The values in the table below are the elastic constant C33 and basal-plane lattice thermal conductivity at 300 K of 8 crystals that contain germanium, calculated with PBEsol using the unnamed plane-wave code.

| crystal | structure | C33 (GPa) | basal-plane lattice thermal conductivity at 300 K (W/(m K)) |
|---|---|---|---|
| ZnAg2GeTe4 | I-4 | 60.6 | 2.10 |
| Cu2HgGeTe4 | I-42m | 69.2 | 3.54 |
| CdGeAs2 | I-42d | 80.1 | 6.56 |
| Zn2SiGeSb4 | I-4 | 82.0 | 14.52 |
| ZnCu2GeSe4 | I-4 | 93.7 | 7.37 |
| CuGeAsTe | R3m | 108.4 | 11.50 |
| HfTiGe2O8 | I-4 | 300.4 | 5.90 |
| Mg3ZnGe2O8 | R-3m | 313.0 | 17.15 |

The highest elastic constant C33 belongs to Mg3ZnGe2O8 and the lowest elastic constant C33 belongs to ZnAg2GeTe4, with values of 313.0 GPa and 60.6 GPa. The basal-plane lattice thermal conductivity at 300 K and the elastic constant C33 broadly go together here, so that a higher basal-plane lattice thermal conductivity at 300 K usually comes with a higher elastic constant C33. Not every pair fits, though. Zn2SiGeSb4 has a basal-plane lattice thermal conductivity at 300 K of 14.52 W/(m K) and HfTiGe2O8 one of 5.90 W/(m K), so Zn2SiGeSb4 is the one with the higher basal-plane lattice thermal conductivity at 300 K, and still its elastic constant C33 of 82.0 GPa is lower than the 300.4 GPa of HfTiGe2O8.